## Calculated formation energy and density of states near the Fermi level of crystals that contain tin

Calculations were carried out with VASP 6.6.1 at the PBE level for 12 crystals that contain tin. The formation energy and density of states near the Fermi level obtained are listed below. The column for the mean atomic mass is given by the formula and does not depend on the calculations.

\begin{tabular}{lrrrr}
\hline
crystal & structure & formation energy (eV/atom) & DOS within 0.2 eV of the Fermi level (states/eV per atom) & mean atomic mass (u) \\
\hline
Co2CuAuSn2 & P-3m1 & 0.095 & 0.73 & 102.6 \\
ZnPtSn8 & C222 & -0.097 & 0.48 & 121.0 \\
InSn & C2/m & 0.035 & 0.46 & 116.8 \\
CoNi2Sn6 & P-3m1 & -0.143 & 0.46 & 98.7 \\
MgCu2SnSe4 & C2/m & -0.410 & 0.41 & 73.2 \\
NiCuSn2 & P-6m2 & -0.138 & 0.40 & 89.9 \\
Cu3AuSn4 & C2/m & -0.068 & 0.34 & 107.8 \\
LiSnTeSe & R3m & -0.585 & 0.33 & 83.1 \\
Cu6AuSn & P4/mmm & 0.003 & 0.33 & 87.1 \\
GeSnTe2O2 & Cmmm & -0.595 & 0.30 & 79.8 \\
Cd2SnTe2Se & Imm2 & -0.337 & 0.26 & 113.0 \\
NiSnBi2O6 & Cm & -1.152 & 0.04 & 69.1 \\
\hline
\end{tabular}

A tendency is observed for the formation energy to be higher where the density of states near the Fermi level is higher. Not every pair fits. For CoNi2Sn6 the density of states near the Fermi level is 0.46 states/eV per atom and the formation energy is −0.143 eV/atom. For Cu6AuSn they are 0.33 states/eV per atom and 0.003 eV/atom. The formation energy of CoNi2Sn6 is lower, although its density of states near the Fermi level is higher.